The following table gives calculated values of mean nearest-neighbour distance and surface energy for 13 films with (100) faces. All calculations used SevenNet-0 and were run in SevenNet.

| crystal | crystal structure | film | mean nearest-neighbour distance (Å) | surface energy (J/m²) |
|---|---|---|---|---|
| Sr4As2O(100) | I4/mmm | 9.6 Å | 2.7580 | 0.47 |
| Ni2SiGe(100) | P2_1 | 4.6 Å | 2.3412 | 0.48 |
| YCuAs2(100) | P4/nmm | 7.7 Å | 2.5722 | 0.74 |
| BeO(100) | P4_2/mnm | 9.3 Å | 1.5819 | 0.79 |
| LaFeGe3(100) | I4mm | 4.3 Å | 2.5007 | 0.90 |
| SrFe2As2(100) | I4/mmm | 6.0 Å | 2.4663 | 1.14 |
| SrHfO3(100) | I4/mcm | 11.4 Å | 2.1303 | 1.15 |
| ZrNiGe2(100) | Pmn2_1 | 7.8 Å | 2.4718 | 1.16 |
| WMoSi4(100) | C2/m | 11.7 Å | 2.5711 | 1.18 |
| YInN2(100) | P4/nmm | 3.4 Å | 2.1469 | 1.23 |
| TiMo3N2(100) | Imm2 | 8.5 Å | 2.0388 | 1.68 |
| NiCu2(100) | Immm | 6.2 Å | 2.4243 | 1.75 |
| Zr4CuAg(100) | C2/m | 22.7 Å | 2.8926 | 1.78 |

The mean nearest-neighbour distance is largest for Zr4CuAg(100) and smallest for BeO(100), at 2.8926 Å and 1.5819 Å respectively. Plotting the surface energy against the mean nearest-neighbour distance for these entries gives no recognizable trend. ZrNiGe2(100) and NiCu2(100) have nearly the same mean nearest-neighbour distance, 2.4718 Å and 2.4243 Å, but clearly different surface energies: 1.16 J/m² and 1.75 J/m².